The table below lists the bulk modulus and elastic constant C33 of 11 crystals of space group R-3m that contain oxygen, calculated with r2SCAN in VASP 6.6.1.

```
crystal,bulk modulus (GPa),C33 (GPa)
LaAgO2,100,192.9
ScAgO2,136,354.9
CoPtO2,265,706.5
GaCuO2,173,509.4
AlCuO2,190,607.3
GaAgO2,161,450.9
YAgO2,116,265.8
AgBiO2,99,205.6
CaHgO2,76,263.6
AlAgO2,175,510.3
NiO,219,323.6
```

CoPtO2 tops the table for bulk modulus with 265 GPa, while CaHgO2 comes last with 76 GPa. There is a broad tendency for a higher elastic constant C33 to go with a higher bulk modulus. For GaCuO2 and NiO the pattern is reversed: GaCuO2 has the higher elastic constant C33 (509.4 GPa vs 323.6 GPa) but the lower bulk modulus (173 GPa vs 219 GPa). A steady fall in the bulk modulus is seen when a single element is taken down its group: ScAgO2 136 GPa, YAgO2 116 GPa, LaAgO2 100 GPa.